**Films with (001) faces and their calculated work function and density of states near the Fermi level**

The entries in the table are the work function and density of states near the Fermi level of 7 films with (001) faces, computed with PBEsol in VASP. The atomic positions and cell shapes had already been relaxed with PBE before the present calculations.

```
crystal       crystal structure                     film  work function (eV)  DOS within 0.2 eV of the Fermi level (states/eV per atom)
ZrC(001)              rock salt                   14.1 Å               4.066                                                      0.164
VO2(001)                 rutile                    5.7 Å               4.935                                                      0.511
RuO2(001)                rutile                    6.2 Å               4.615                                                      0.606
TiGe2(001)                 Fddd                   11.0 Å               4.179                                                      0.760
Fe2CoNi(001)               Cmcm                    4.1 Å               4.835                                                      0.935
FeRh2(001)                    –  12 Å, Fe at the surface               4.319                                                      1.563
ZrTe(001)                  Pnma                    3.5 Å               4.114                                                      1.809
```

The density of states near the Fermi level ranges from 0.164 states/eV per atom for ZrC(001) to 1.809 states/eV per atom for ZrTe(001). Between the work function and the density of states near the Fermi level there is no clear relation in this table.